Crystals that contain niobium compared by densities

For 10 crystals that contain niobium, the densities were calculated with MACE-MPA-0+D3(BJ), using MACE. The results are collected in the table that follows. The mean atomic mass is included for reference. It depends only on the formula and not on any calculation.

| crystal | structure | density (g/cm³) | mean atomic mass (u) |
|---|---|---|---|
| NbBiO4 | Pnna | 7.1 | 61 |
| LuNbO4 | P2/c | 7.8 | 55 |
| NbSbO4 | Pmn2_1 | 4.9 | 46 |
| Sr3Nb2ZnO9 | P-3m1 | 5.5 | 44 |
| NbAgSe2O7 | Cmcm | 5.0 | 43 |
| NbAsO4 | Pnna | 4.6 | 39 |
| Li2TaNbO6 | C2/m | 5.3 | 38 |
| NbVO5 | Pnma | 3.1 | 32 |
| LiNbO3 | R-3 | 4.3 | 30 |
| CaLi2Nb2O7 | Cmcm | 4.1 | 29 |

Of all the entries, LuNbO4 shows the highest density and NbVO5 the lowest: 7.8 g/cm³ against 3.1 g/cm³. A higher mean atomic mass usually goes along with a higher density, although the pattern is not strict. The tendency does not hold everywhere. For NbSbO4, the mean atomic mass is 46 u, above the 38 u of Li2TaNbO6, but the density of NbSbO4, 4.9 g/cm³, is lower than that of Li2TaNbO6, 5.3 g/cm³. Density is the mean atomic mass divided by the volume per atom. For NbSbO4 the volume per atom is 15.79 Å³, while for Li2TaNbO6 it is 11.94 Å³, and this difference more than offsets the heavier atoms of NbSbO4, making it the less dense crystal.